Volume per atom and density of crystals that contain selenium

The table holds calculated volume per atom and density of 7 crystals that contain selenium. Method: HISS. Program: the unnamed code. Unlike the other values, the mean atomic mass is fixed by the formula.

```
crystal,volume per atom (Å³),density (g/cm³),mean atomic mass (u)
LiInSe2 (I4_1/amd),21.722,5.3,70
Li2InSbSe4 (I-4m2),21.974,5.3,71
BaTiSe3 (cubic perovskite),25.292,5.5,84
BaTiSe3 (P4mm),25.748,5.4,84
Pb2SeS (P4/mmm),27.749,7.9,131
Pb2SeS (P4/nmm),27.758,7.9,131
PbSe (rock salt),29.128,8.2,143
```

The volume per atom is largest for PbSe (29.128 Å³) and smallest for LiInSe2 (21.722 Å³). Crystals with a larger volume per atom mostly have a higher mean atomic mass as well. For the 3 crystals that contain lead, the volume per atom averages 28.212 Å³. For the remaining crystals it averages 23.684 Å³.